This table gives calculated maximum shift of a host atom and maximum gap near the Fermi level for 9 potassium interstitials. The method is PBE, and the calculations were done in VASP.

| crystal | crystal structure | defect | max. shift of a host atom (Å) | max. gap near the Fermi level (eV) |
|---|---|---|---|---|
| K2NaCl3 | P-3m1 | K interstitial, −1.2% biaxial strain in the (0001) plane, cell of 25 atoms | 2.7 | 4.95 |
| KNaCl2 | P4/mmm | K interstitial, cell of 33 atoms | 1.0 | 4.70 |
| K5Br2Cl3 | C2/m | K interstitial, cell of 31 atoms | 0.7 | 4.40 |
| KNaSb2O6 | R3 | K interstitial, cell of 31 atoms | 2.1 | 2.57 |
| KTaO3 | cubic perovskite | K interstitial, cell of 41 atoms | 0.5 | 1.96 |
| KNaTe | Pnma | K interstitial, cell of 25 atoms | 0.8 | 1.93 |
| KLaTe2 | R-3m | K interstitial, cell of 29 atoms | 0.5 | 1.71 |
| K2TaNbO6 | Fm-3m | K interstitial, cell of 31 atoms | 0.5 | 1.61 |
| K2PdC2 | P-3m1 | K interstitial, cell of 31 atoms | 0.7 | 1.34 |

In most pairs of crystals, the one with the larger maximum gap near the Fermi level also has the larger maximum shift of a host atom. Not every crystal fits. The K interstitial in KTaO3 has the larger maximum gap near the Fermi level (1.96 eV, against 1.34 eV for the K interstitial in K2PdC2) but the smaller maximum shift of a host atom (0.5 Å, against 0.7 Å). Of the crystals listed, 3 contain chlorine. Their mean maximum gap near the Fermi level is 4.68 eV, while the remaining crystals average 1.85 eV. The maximum gap near the Fermi level ranges from 1.34 eV for the K interstitial in K2PdC2 to 4.95 eV for the K interstitial in K2NaCl3.